The values in the table come from r2SCAN calculations in GPAW 26.7.0 and give the density of states near the Fermi level and defect formation energy of 13 point defects in crystals that contain germanium.

```json
[
  {"crystal": "YTiGe", "crystal structure": "P4/nmm", "defect": "Y vacancy, cell of 23 atoms", "DOS within 0.4 eV of the Fermi level (states/eV per atom)": 0.971, "defect formation energy (eV)": 3.5},
  {"crystal": "Y5Ge3", "crystal structure": "P6_3/mcm", "defect": "Xe interstitial, cell of 33 atoms", "DOS within 0.4 eV of the Fermi level (states/eV per atom)": 0.606, "defect formation energy (eV)": 4.1},
  {"crystal": "Ca2Ge2Sn", "crystal structure": "P4/mbm", "defect": "Ca vacancy, cell of 29 atoms", "DOS within 0.4 eV of the Fermi level (states/eV per atom)": 0.429, "defect formation energy (eV)": 3.1},
  {"crystal": "W3MoSi6Ge2", "crystal structure": "Pm", "defect": "Si vacancy (next to 1 Mo, 5 Si and 4 W), cell of 23 atoms", "DOS within 0.4 eV of the Fermi level (states/eV per atom)": 0.357, "defect formation energy (eV)": 2.8},
  {"crystal": "W3MoSi7Ge", "crystal structure": "Pm", "defect": "Si vacancy (site 2 of 7), cell of 23 atoms", "DOS within 0.4 eV of the Fermi level (states/eV per atom)": 0.355, "defect formation energy (eV)": 2.7},
  {"crystal": "Pt8Si3Ge", "crystal structure": "C2/m", "defect": "Ge-on-Pt antisite (next to 2 Ge, 6 Pt and 2 Si), cell of 24 atoms", "DOS within 0.4 eV of the Fermi level (states/eV per atom)": 0.342, "defect formation energy (eV)": 2.6},
  {"crystal": "HfTiSi3Ge", "crystal structure": "Cm", "defect": "Ti vacancy (site 2 of 2), cell of 23 atoms", "DOS within 0.4 eV of the Fermi level (states/eV per atom)": 0.282, "defect formation energy (eV)": 3.0},
  {"crystal": "Pt4SiGe", "crystal structure": "Cmmm", "defect": "Si-on-Ge antisite, cell of 24 atoms", "DOS within 0.4 eV of the Fermi level (states/eV per atom)": 0.254, "defect formation energy (eV)": -1.0},
  {"crystal": "W3Si5Ge", "crystal structure": "Fmm2", "defect": "Ge-on-W antisite (next to 3 Ge and 7 Si), cell of 27 atoms", "DOS within 0.4 eV of the Fermi level (states/eV per atom)": 0.213, "defect formation energy (eV)": 5.3},
  {"crystal": "Si4Ge2SnC3", "crystal structure": "P3m1", "defect": "C vacancy (site 2 of 3), cell of 29 atoms", "DOS within 0.4 eV of the Fermi level (states/eV per atom)": 0.178, "defect formation energy (eV)": 0.2},
  {"crystal": "Si2Ge9C", "crystal structure": "P3m1", "defect": "Ge vacancy (site 7 of 9), cell of 47 atoms", "DOS within 0.4 eV of the Fermi level (states/eV per atom)": 0.110, "defect formation energy (eV)": 2.1},
  {"crystal": "Ge3C", "crystal structure": "R3m", "defect": "Ge-on-C antisite, cell of 28 atoms", "DOS within 0.4 eV of the Fermi level (states/eV per atom)": 0.096, "defect formation energy (eV)": 0.3},
  {"crystal": "Si2GeSn", "crystal structure": "P3m1", "defect": "Sn-on-Si antisite (next to 3 Ge and 1 Si), cell of 32 atoms", "DOS within 0.4 eV of the Fermi level (states/eV per atom)": 0.072, "defect formation energy (eV)": 0.1}
]
```

The Y vacancy in YTiGe has the highest density of states near the Fermi level in the table, 0.971 states/eV per atom, and the Sn-on-Si antisite in Si2GeSn has the lowest, 0.072 states/eV per atom. The defect formation energy and the density of states near the Fermi level largely go together: a higher defect formation energy usually comes with a higher density of states near the Fermi level. The tendency does not hold for the Ge-on-W antisite in W3Si5Ge and the Si vacancy in W3MoSi6Ge2. With 5.3 eV against 2.8 eV, the Ge-on-W antisite in W3Si5Ge has the higher defect formation energy, yet its density of states near the Fermi level is lower: 0.213 states/eV per atom against 0.357 states/eV per atom.